Calculated maximum atomic spin moment and change in volume per atom for point defects in crystals that contain aluminium

The following 7 point defects in crystals that contain aluminium were calculated with PBEsol. The program was the unnamed code. The table shows their maximum atomic spin moment and change in volume per atom.

| crystal | crystal structure | defect | max. spin moment of an atom (μB) | change in volume (%) |
|---|---|---|---|---|
| TiAl3 | I4/mmm | Mn-doped, cell of 36 atoms | 1.9 | −1.213 |
| LaAlO3 | R-3c | Er-doped, cell of 40 atoms | 2.8 | −0.807 |
| AlInIr6 | P4/mmm | Co-doped, cell of 32 atoms | 1.0 | −0.673 |
| TaNb3Al12 | P2/m | Ni-doped, cell of 32 atoms | 0.3 | −0.588 |
| AlAs | zinc blende | Fe-doped, cell of 54 atoms | 3.3 | −0.232 |
| Al2O3 | Pbcn | Er-doped, cell of 40 atoms | 2.9 | 3.383 |
| AlN | wurtzite | Ge-doped, cell of 48 atoms | 0.2 | 3.714 |

Of all entries, Ge-doped AlN has the largest change in volume per atom (3.714 %). At the other end stands Mn-doped TiAl3, with −1.213 %. No clear connection between the change in volume per atom and the maximum atomic spin moment can be seen here.